Crystals of the CdI2 type: calculated net spin moment per atom and formation energy

For 8 crystals of the CdI2 type, the net spin moment per atom and formation energy listed here were calculated with PBEsol, using Quantum ESPRESSO. Only the mean atomic mass was not calculated, since it follows directly from the formula.

```
crystal  mean atomic mass (u)  net moment per atom (μB)  formation energy (eV/atom)
Fe2Ni                    56.8                      1.93                      0.0542
FeCo2                    57.9                      1.91                      0.0494
Co2Ni                    58.9                      1.30                      0.0024
FeNi2                    57.7                      1.26                     -0.0205
Co2Cu                    60.5                      1.09                      0.0763
CoAg2                    91.6                      0.57                      0.3430
Ni2Pd                    74.6                      0.56                      0.0793
CoCu2                    62.0                      0.51                      0.1074
```

In general, a higher formation energy goes together with a higher mean atomic mass, though not in every case. For Fe2Ni, the formation energy of 0.0542 eV/atom exceeds the 0.0024 eV/atom of Co2Ni, yet its mean atomic mass is lower, 56.8 u against 58.9 u, contrary to the trend. At the top of the range in formation energy stands CoAg2 with 0.3430 eV/atom, while FeNi2, with -0.0205 eV/atom, sits at the bottom. Among the 4 crystals that contain nickel, the mean formation energy is 0.0288 eV/atom, compared with 0.1440 eV/atom for the remaining ones.